Computed transverse speed of sound, Young's modulus and longitudinal speed of sound for crystals that contain gallium

The table lists transverse speed of sound, Young's modulus and longitudinal speed of sound for 15 crystals that contain gallium, all calculated with MACE-MPA-0 in MACE.

| crystal | structure | transverse speed of sound (km/s) | Young's modulus (GPa) | longitudinal speed of sound (km/s) |
|---|---|---|---|---|
| Ga4SiGeSe2 | I-4 | 2.079 | 52.95 | 4.058 |
| Ga2InSbAs2 | I-4m2 | 2.180 | 64.17 | 4.016 |
| Ga2FeAg | Amm2 | 1.707 | 65.36 | 3.812 |
| AlGaBSb3 | C222_1 | 2.217 | 65.91 | 4.254 |
| GaIn4AsP4 | Imm2 | 2.470 | 74.25 | 4.721 |
| Al4Ga4As5PN2 | Cm | 2.780 | 88.37 | 5.261 |
| Al2Ga2InAs2P3 | Cm | 3.079 | 98.10 | 5.703 |
| MgGa2In2CdO8 | Cm | 2.801 | 125.10 | 5.819 |
| YGa2 | P6/mmm | 2.968 | 127.52 | 4.907 |
| La2ZnGaNi8 | P-6m2 | 2.502 | 134.14 | 4.819 |
| Ga2PdPt5 | I4/mmm | 1.931 | 167.74 | 4.107 |
| LiGaSiO4 | C2/m | 4.101 | 173.83 | 7.280 |
| Sc3Zn2GaO8 | R-3m | 3.897 | 183.60 | 7.446 |
| Sc4GaIn3N8 | Pm | 4.009 | 250.25 | 7.040 |
| ScAlGa2N4 | Cmmm | 4.386 | 273.33 | 7.814 |

- As a rule, a higher Young's modulus goes with a higher longitudinal speed of sound in this table.
- Ga2PdPt5 runs against this: its Young's modulus is higher than that of Al4Ga4As5PN2 (167.74 GPa against 88.37 GPa), yet its longitudinal speed of sound, 4.107 km/s, is lower than the 5.261 km/s of Al4Ga4As5PN2.
- Comparing La2ZnGaNi8 with Al2Ga2InAs2P3 gives a further exception: the Young's modulus is higher for La2ZnGaNi8 (134.14 GPa) than for Al2Ga2InAs2P3 (98.10 GPa), but the longitudinal speed of sound is lower for La2ZnGaNi8 (4.819 km/s) than for Al2Ga2InAs2P3 (5.703 km/s).
- The Young's modulus is highest for ScAlGa2N4 (273.33 GPa) and lowest for Ga4SiGeSe2 (52.95 GPa).